# Calculated values of density of states near the Fermi level and work function for films that contain titanium

Listed below are 9 films that contain titanium. For each, the density of states near the Fermi level and work function were obtained by calculation with LDA in CP2K 2026.2. The structures used here are those obtained earlier by relaxation with r2SCAN.

```
crystal          crystal structure   film  DOS within 0.2 eV of the Fermi level (states/eV per atom)  work function (eV)
ScTi2N3(010)                  Immm  4.3 Å                                                       0.48                 2.8
ZrTiC2(11-20)                 R-3m  9.5 Å                                                       0.33                 3.7
Ti3MoN2(100)                  Imm2  8.3 Å                                                       0.77                 3.8
TiAl2(010)                    Pmmn  7.5 Å                                                       0.80                 4.0
TiSiGe(110)                   F222  8.4 Å                                                       0.58                 4.1
TiSb2(101)                  I4/mcm  8.7 Å                                                       0.69                 4.5
Ti2AlCu(110)                  Pmmm  6.9 Å                                                       1.17                 4.5
TiAl(101)                   P4/mmm  9.2 Å                                                       1.25                 4.5
Ti2Ni2SiGe(010)             P2_1/m  7.3 Å                                                       1.04                 4.5
```

Crystals with a larger work function tend to have a higher density of states near the Fermi level as well. The tendency does not hold for TiSiGe(110) and Ti3MoN2(100). With a work function of 4.1 eV, TiSiGe(110) exceeds Ti3MoN2(100) (3.8 eV), but the density of states near the Fermi level of TiSiGe(110), 0.58 states/eV per atom, is lower than that of Ti3MoN2(100), 0.77 states/eV per atom. A further exception is TiSb2(101), whose work function of 4.5 eV is larger than the 4.0 eV of TiAl2(010), while its density of states near the Fermi level of 0.69 states/eV per atom is lower than that of TiAl2(010) (0.80 states/eV per atom).